The table below lists the longitudinal speed of sound and elastic constant C11 of 13 crystals of space group I4_1/amd, all calculated with PBEsol in VASP.

```
crystal	longitudinal speed of sound (km/s)	C11 (GPa)
SiSn2	4.22	122
LuVS4	4.67	123
CaCrO4	6.05	144
CaWO4	4.65	150
Si2Ge	6.92	173
ZnCdO2	5.54	219
LuNbO4	5.37	252
LuInN2	5.64	302
YScN2	8.40	369
HfGeO4	6.69	385
MoB	8.43	584
WB	6.44	592
CrB	10.05	594
```

Comparing the columns, crystals with a higher elastic constant C11 mostly have a higher longitudinal speed of sound as well. A departure from this is found for LuNbO4 and CaCrO4. Although the elastic constant C11 of LuNbO4 is higher (252 GPa versus 144 GPa), its longitudinal speed of sound is lower (5.37 km/s versus 6.05 km/s). The same kind of exception turns up again for LuInN2 and Si2Ge. Here LuInN2 has the higher elastic constant C11, 302 GPa against 173 GPa for Si2Ge, yet its longitudinal speed of sound of 5.64 km/s is lower than the 6.92 km/s found for Si2Ge. Going down the group in the series CrB 10.05 km/s, MoB 8.43 km/s, WB 6.44 km/s, the longitudinal speed of sound drops steadily from one crystal to the next.